# Computed bulk modulus and volume per atom for crystals of the CsCl type

Listed below are the bulk modulus and volume per atom of 8 crystals of the CsCl type, as calculated with vdW-DF-cx in SIESTA 5.4.2.

| crystal | bulk modulus (GPa) | volume per atom (Å³) |
|---|---|---|
| VMn | 279 | 11.511 |
| VRu | 270 | 13.278 |
| MnCo | 214 | 11.234 |
| TaNb | 198 | 17.725 |
| TiCo | 185 | 12.796 |
| MgAu | 94 | 17.623 |
| PbSe | 56 | 26.447 |
| LuMg | 47 | 25.010 |

- At the top end of the bulk modulus range stands VMn with 279 GPa. The bottom end is LuMg with 47 GPa.
- Sorting by volume per atom brings out a trend: the bulk modulus is mostly lower where the volume per atom is larger, even if not in every case.
- For VMn and MnCo the tendency is reversed: volume per atom 11.511 Å³ against 11.234 Å³, bulk modulus 279 GPa against 214 GPa, so VMn has the larger volume per atom but the higher bulk modulus.
- TaNb and MgAu have nearly the same volume per atom (17.725 Å³ and 17.623 Å³) but clearly different bulk modulus: 198 GPa against 94 GPa.